Crystals of space group Cmcm that contain silver: volume per atom and density

Calculated values of volume per atom and density for 8 crystals of space group Cmcm that contain silver follow. Method: PBEsol. Program: the unnamed code. The mean atomic mass is taken from the formula, not from any calculation.

| crystal | volume per atom (Å³) | mean atomic mass (u) | density (g/cm³) |
|---|---|---|---|
| CsAg2I3 | 38.520 | 121.56 | 5.240 |
| RbAg2I3 | 37.122 | 113.65 | 5.084 |
| KAg2I3 | 36.048 | 105.92 | 4.879 |
| ZrAg | 19.231 | 99.55 | 8.595 |
| InAg2 | 18.293 | 110.19 | 10.002 |
| TaAgS3 | 17.900 | 77.00 | 7.143 |
| AlAg2 | 16.062 | 80.91 | 8.364 |
| AgC2N3 | 14.616 | 28.99 | 3.293 |

A larger volume per atom tends to go with a higher mean atomic mass. Against this, KAg2I3 has a larger volume per atom than InAg2 (36.048 Å³ against 18.293 Å³) but a lower mean atomic mass (105.92 u against 110.19 u). Crystals that contain iodine (3 in the table) average 37.230 Å³ in volume per atom, the remaining ones 17.220 Å³. Series with one element going down a group: KAg2I3 36.048 Å³, RbAg2I3 37.122 Å³, CsAg2I3 38.520 Å³. The volume per atom rises throughout. The volume per atom ranges from 14.616 Å³ for AgC2N3 to 38.520 Å³ for CsAg2I3.